# Table of mean nearest-neighbour distance, effective electron mass and density for crystals of space group I-42m

Using SIESTA with WC, mean nearest-neighbour distance, effective electron mass and density were calculated for 9 crystals of space group I-42m. The table gives the results. Unlike the other columns, the mean atomic mass needs no calculation, only the formula.

```
crystal	mean nearest-neighbour distance (Å)	electron mass (mₑ)	mean atomic mass (u)	density (g/cm³)
NaLaGe2O6	2.0276	0.348	40.3	6.12
NaAg2SbS4	2.4871	0.162	61.1	4.05
Li2HgSiSe4	2.3937	0.158	69.8	4.92
MgZn2CdO4	2.0062	0.170	41.4	5.33
Mg3BeO4	1.8099	0.342	18.2	2.83
BeCd3O4	1.8731	0.109	51.3	6.45
NaLaSn2O6	2.1634	0.276	49.5	6.24
TiCu2HgS4	2.3204	0.673	63.0	5.25
La2CrO6	1.9884	1.384	47.3	5.03
```

A higher mean atomic mass tends to come with a larger mean nearest-neighbour distance in this set. BeCd3O4 and NaLaGe2O6 go against this: BeCd3O4 has the higher mean atomic mass (51.3 u against 40.3 u), yet its mean nearest-neighbour distance is smaller, 1.8731 Å against 2.0276 Å. The mean nearest-neighbour distance ranges from 1.8099 Å for Mg3BeO4 to 2.4871 Å for NaAg2SbS4. Calculations of this kind do not show whether all of these crystals can be made. Some exist only on paper.